For this report, 15 crystals that contain mercury were studied. Their density and maximum zone-centre phonon frequency without LO shift, as calculated with PBEsol in GPAW, are shown in the table.

```
crystal	structure	density (g/cm³)	max. phonon at Γ, no LO shift (cm⁻¹)
CaHgF4	Cmmm	5.38	430.12
Zn2CdHgS4	P3m1	5.39	334.54
MgHgSn2As4	I-4	5.68	284.70
MgHg2Te3	I-4m2	6.56	254.99
NaHgSb	P6_3/mmc	6.72	150.91
HgCdSe2	R3m	6.85	181.72
Hg6TeS5	P31m	7.66	277.61
Hg2SeS	R3m	7.79	244.83
SrHg	CsCl type	7.87	91.35
BaHgAsF	P4/nmm	7.88	237.82
LaHg	CsCl type	9.88	80.62
HgO	zinc blende	10.15	202.40
Hg2Sn	antifluorite	10.55	90.37
SrTlHg2	Heusler	10.79	113.58
TiCo2Hg	Heusler	11.36	234.46
```

In most cases, a crystal with a higher maximum zone-centre phonon frequency without LO shift has a lower density. TiCo2Hg and SrHg go against this tendency. TiCo2Hg has the higher maximum zone-centre phonon frequency without LO shift of the two (234.46 cm⁻¹ against 91.35 cm⁻¹), but its density (11.36 g/cm³) is higher than that of SrHg (7.87 g/cm³). A further exception is BaHgAsF. Its maximum zone-centre phonon frequency without LO shift is higher than that of NaHgSb (237.82 cm⁻¹ compared with 150.91 cm⁻¹), yet its density (7.88 g/cm³) is higher than that of NaHgSb (6.72 g/cm³). With 237.82 cm⁻¹ and 234.46 cm⁻¹, BaHgAsF and TiCo2Hg are very close in maximum zone-centre phonon frequency without LO shift. Their density, however, is 7.88 g/cm³ for BaHgAsF and 11.36 g/cm³ for TiCo2Hg. The density ranges from 5.38 g/cm³ for CaHgF4 up to 11.36 g/cm³ for TiCo2Hg.